The table lists the maximum atomic spin moment, degree of spin polarisation near the Fermi level and Fermi velocity of 6 crystals of space group P4/mmm that contain palladium, calculated with WC in FLEUR. Before the calculations reported here, each structure was relaxed using PBEsol.

| crystal | max. spin moment of an atom (μB) | degree of spin polarisation (%) | mean Fermi velocity (×10⁵ m/s) |
|---|---|---|---|
| MnPd | 3.92 | 37.4 | 5.69 |
| FePd | 2.93 | 56.1 | 4.84 |
| FeCo2Pd | 2.78 | 64.0 | 3.46 |
| Fe2PdRu | 2.78 | 26.6 | 2.02 |
| CoPd3 | 2.06 | 58.1 | 2.00 |
| CoPd | 1.91 | 75.1 | 3.31 |

Of the crystals listed, MnPd has the highest Fermi velocity (5.69 ×10⁵ m/s) and CoPd3 the lowest (2.00 ×10⁵ m/s). Crystals with a higher Fermi velocity tend to have a larger maximum atomic spin moment. An exception is CoPd: its Fermi velocity is higher than that of Fe2PdRu (3.31 ×10⁵ m/s against 2.02 ×10⁵ m/s), yet its maximum atomic spin moment is smaller (1.91 μB against 2.78 μB).